Crystals of space group P3m1 that contain arsenic: band gaps

For 11 crystals of space group P3m1 that contain arsenic, the band gaps were calculated with HSE06+D3(BJ) in VASP and collected in the table below. Relaxed structures were taken from prior r2SCAN calculations. Mean atomic masses were taken from the formulas, not from the calculations. Calculations of this kind do not show whether a crystal can be made, and some of the crystals here exist only on paper.

| crystal | band gap (eV) | mean atomic mass (u) |
|---|---|---|
| Al2GaAs2P | 1.95 | 50.8 |
| Al2InAsP2 | 2.07 | 50.9 |
| Al2InAs2P | 2.15 | 58.3 |
| Al2GaSbAs2 | 0.79 | 65.9 |
| Al2InSbAs2 | 0.37 | 73.4 |
| Al2GaBiAs2 | 0.00 | 80.4 |
| Al2InSb2As | 0.34 | 81.2 |
| Ga2InSbAs2 | 0.00 | 87.6 |
| Al2InBiAs2 | 0.00 | 87.9 |
| GaIn5As6 | 0.34 | 91.1 |
| In2SbAs | 0.00 | 106.6 |

A higher mean atomic mass tended to go with a smaller band gap in this table. An example that did not follow was GaIn5As6 against Al2GaBiAs2. The mean atomic mass was 91.1 u for GaIn5As6 and 80.4 u for Al2GaBiAs2, yet the band gap of GaIn5As6 (0.34 eV) was larger than that of Al2GaBiAs2 (0.00 eV). Al2InAs2P compared with Al2GaAs2P is an exception too. Although the mean atomic mass of Al2InAs2P is higher (58.3 u against 50.8 u), its band gap is larger: 2.15 eV against 1.95 eV. Averaged over the 3 crystals that contain phosphorus, the band gap was 2.06 eV. For the remaining crystals the mean was 0.23 eV.